The table lists the density of states near the Fermi level, formation energy, band gap and mean nearest-neighbour distance of 8 crystals that contain strontium. All values were calculated with LAK in VASP.

\begin{tabular}{lrrrrr}
\hline
crystal & structure & DOS within 0.2 eV of the Fermi level (states/eV per atom) & formation energy (eV/atom) & band gap (eV) & mean nearest-neighbour distance (Å) \\
\hline
BaSrZrNbO6 & F-43m & 0.25 & -3.327 & 0.00 & 2.244 \\
Sr2HfFeO6 & Fm-3m & 0.43 & -2.945 & 0.00 & 2.094 \\
Sr2FeSnO6 & Fm-3m & 0.14 & -2.402 & 0.00 & 2.127 \\
SrIr2PbO6 & P-6m2 & 0.46 & -1.378 & 0.00 & 2.197 \\
Sr2N & R-3m & 0.29 & -0.645 & 0.00 & 2.621 \\
SrPtGe3 & I4mm & 0.33 & -0.572 & 0.00 & 2.685 \\
SrPtSn3 & I4mm & 0.31 & -0.530 & 0.00 & 2.856 \\
SrAl2In2 & Imm2 & 0.21 & -0.248 & 0.00 & 2.913 \\
\hline
\end{tabular}

The mean nearest-neighbour distance ranges from 2.094 Å for Sr2HfFeO6 to 2.913 Å for SrAl2In2. Crystals with a higher formation energy mostly have a larger mean nearest-neighbour distance as well. Sr2FeSnO6 and BaSrZrNbO6 break the tendency. With -2.402 eV/atom, the formation energy of Sr2FeSnO6 is higher than the -3.327 eV/atom of BaSrZrNbO6. Its mean nearest-neighbour distance, 2.127 Å, is smaller than the 2.244 Å of BaSrZrNbO6.